This table holds calculated density, elastic constant C44 and elastic constant C33 for 6 crystals of four elements. The method was PBEsol, and the program VASP 6.6.1.

```
crystal     structure  density (g/cm³)  C44 (GPa)  C33 (GPa)
GaCdAsSe          R3m            5.534         23     119.55
NaMg2AlSe4      I-42m            3.289         21      35.12
ZnBe3SeS3         R3m            3.445         45     187.99
MgCd2AsP         P3m1            5.631         23     105.11
In3AuP2Te2      P-4m2            6.174         27      76.80
Zn2CdTe2Se       P3m1            5.705         17      93.04
```

The density ranges from 3.289 g/cm³ for NaMg2AlSe4 to 6.174 g/cm³ for In3AuP2Te2. The elastic constant C33 does not follow the density in any evident way here. Averaged over the 3 crystals that contain cadmium, the density is 5.623 g/cm³, against 4.303 g/cm³ for the remaining crystals.